**Crystals that contain cadmium: calculated mean nearest-neighbour distance, formation energy and Debye temperature**

We report the mean nearest-neighbour distance, formation energy and Debye temperature of 8 crystals that contain cadmium, calculated at the SevenNet-l3i5 level with SevenNet.

| crystal | mean nearest-neighbour distance (Å) | formation energy (eV/atom) | elastic Debye temperature (K) |
|---|---|---|---|
| Al4CdSnO8 (C2/m) | 1.92 | -2.1138 | 503.21 |
| Ca2MgCd2HgO6 (Cm) | 2.20 | -1.7469 | 277.75 |
| ZnCd2HgTe4 (P3m1) | 2.80 | -0.3796 | 148.73 |
| InCdSbSe (R3m) | 2.75 | -0.3767 | 161.97 |
| AlTlCdTe4 (I-4) | 2.74 | -0.3493 | 142.75 |
| Cd2Cu2SeS3 (Cm) | 2.37 | -0.3227 | 186.72 |
| CdHg4Te5 (Imm2) | 2.88 | -0.2327 | 131.86 |
| VCd2Ge (P4/mmm) | 2.87 | 0.2264 | 144.69 |

The formation energy ranges from -2.1138 eV/atom for Al4CdSnO8 to 0.2264 eV/atom for VCd2Ge. The Debye temperature and the formation energy broadly move in opposite directions: where the Debye temperature is higher, the formation energy is mostly lower. An exception appears for Cd2Cu2SeS3 and ZnCd2HgTe4, where Cd2Cu2SeS3 has the higher Debye temperature (186.72 K against 148.73 K) but a higher formation energy (-0.3227 eV/atom against -0.3796 eV/atom).